This table covers 11 crystals that contain hafnium. Its columns hold the density, formation energy and mean nearest-neighbour distance, which we obtain from SevenNet-l3i5 calculations in SevenNet 0.13.0.

| crystal | density (g/cm³) | formation energy (eV/atom) | mean nearest-neighbour distance (Å) |
|---|---|---|---|
| HfGeO4 (I4_1/a) | 8.252 | −2.60 | 1.85 |
| Hf2Ti3O10 (R-3m) | 7.292 | −3.04 | 2.08 |
| Ca3HfTiO7 (I4mm) | 4.767 | −3.12 | 2.09 |
| ZrHfO4 (Pmn2_1) | 7.088 | −3.41 | 2.11 |
| HfTi4VN6 (P3m1) | 7.132 | −1.63 | 2.13 |
| Hf2TiPb3O9 (P4/mmm) | 9.391 | −2.45 | 2.19 |
| Hf3Ta3C2N (P3) | 13.704 | −0.76 | 2.20 |
| ZrHfCoNi3Si4 (P2) | 7.494 | −0.80 | 2.38 |
| Hf3As2 (C2/m) | 11.636 | −0.87 | 2.69 |
| Zr3HfV2Re6 (P3m1) | 13.329 | −0.39 | 2.73 |
| Zr2HfTaMo2 (Imm2) | 10.378 | 0.10 | 2.86 |

On the whole, the crystals with the higher formation energy also have the higher density. HfTi4VN6 and HfGeO4 break the tendency. The formation energy is higher for HfTi4VN6 (−1.63 eV/atom, against −2.60 eV/atom), while the density is lower for HfTi4VN6 (7.132 g/cm³, against 8.252 g/cm³). The mean density comes to 7.358 g/cm³ for the 5 crystals that contain oxygen, against 10.612 g/cm³ for the rest.